The table below lists the calculated electron affinity, ionisation energy and minimum direct gap of 8 films with (100) faces that contain oxygen, obtained with AM05 in SIESTA. Structural relaxation was not part of these runs: it had been done before with PBEsol.

| crystal | crystal structure | film | electron affinity (eV) | ionisation energy (eV) | minimum direct gap (eV) |
|---|---|---|---|---|---|
| SiO2(100) | rutile | 18.9 Å | 3.9 | 8.405 | 4.46 |
| BaCaZr2O6(100) | Imm2 | 11.7 Å | 1.4 | 5.199 | 3.87 |
| HfO2(100) | P4_2/nmc | 7.1 Å | 1.9 | 5.667 | 3.80 |
| Ba2CaB2O6(100) | C2/m | 4.2 Å | 0.4 | 3.080 | 2.67 |
| HfTiO4(100) | P-42_1m | 7.1 Å | 4.8 | 7.377 | 2.61 |
| ZrHfO4(100) | Cmmm | 10.2 Å | 4.3 | 6.756 | 2.60 |
| Zn2GeSn2O8(100) | C2/m | 15.6 Å | 5.3 | 7.071 | 1.96 |
| InHO2(100) | Pmn2_1 | 4.9 Å | 4.5 | 5.929 | 1.45 |

As a rule, though not without exceptions, a larger electron affinity goes with a smaller minimum direct gap in this table. Against the tendency, SiO2(100) combines a larger electron affinity than Ba2CaB2O6(100) (3.9 eV against 0.4 eV) with a minimum direct gap that is larger (4.46 eV against 2.67 eV). Of all entries, SiO2(100) shows the largest minimum direct gap (4.46 eV), while InHO2(100) shows the smallest (1.45 eV).